# Results for point defects in crystals that contain ruthenium: density of states near the Fermi level, maximum shift of a host atom and outward shift of the neighbours

Calculations with PBE in VASP gave the density of states near the Fermi level, maximum shift of a host atom and outward shift of the neighbours of 9 point defects in crystals that contain ruthenium. These values are collected in the table.

| crystal | crystal structure | defect | DOS within 0.4 eV of the Fermi level (states/eV per atom) | max. shift of a host atom (Å) | mean outward shift of neighbours (Å) |
|---|---|---|---|---|---|
| BaRu2As2 | I4/mmm | Ru vacancy, cell of 24 atoms | 0.48 | 0.15 | -0.141 |
| Al2CuRu | P4/mmm | Ru-on-Cu antisite, cell of 32 atoms | 0.29 | 0.14 | -0.019 |
| LaRu3C2 | P6/mmm | Ru-on-La antisite, cell of 36 atoms | 0.47 | 0.22 | -0.053 |
| ZnRuB4 | Pmm2 | Ru vacancy, cell of 23 atoms | 0.36 | 0.24 | -0.028 |
| IrRu | R-3m | Ir vacancy, cell of 31 atoms | 1.04 | 0.02 | -0.017 |
| TaRuN | P4/nmm | Ta-on-Ru antisite, cell of 24 atoms | 0.56 | 0.14 | -0.135 |
| AlRhRu | I4mm | Rh-on-Ru antisite, cell of 27 atoms | 1.19 | 0.06 | 0.022 |
| TaNb2Ru9 | P4/mmm | Ru vacancy (site 3 of 4), cell of 23 atoms | 1.16 | 0.08 | -0.041 |
| RuWN2 | P3m1 | Ru vacancy, cell of 35 atoms | 0.55 | 0.23 | 0.207 |

- Where the density of states near the Fermi level is higher, the maximum shift of a host atom is mostly smaller.
- The Ru vacancy in RuWN2 is an exception. Its density of states near the Fermi level is higher than that of the Ru-on-Cu antisite in Al2CuRu, 0.55 states/eV per atom against 0.29 states/eV per atom. Yet its maximum shift of a host atom is larger, 0.23 Å against 0.14 Å.
- The Rh-on-Ru antisite in AlRhRu has the highest density of states near the Fermi level in the table, at 1.19 states/eV per atom. The Ru-on-Cu antisite in Al2CuRu has the lowest, at 0.29 states/eV per atom.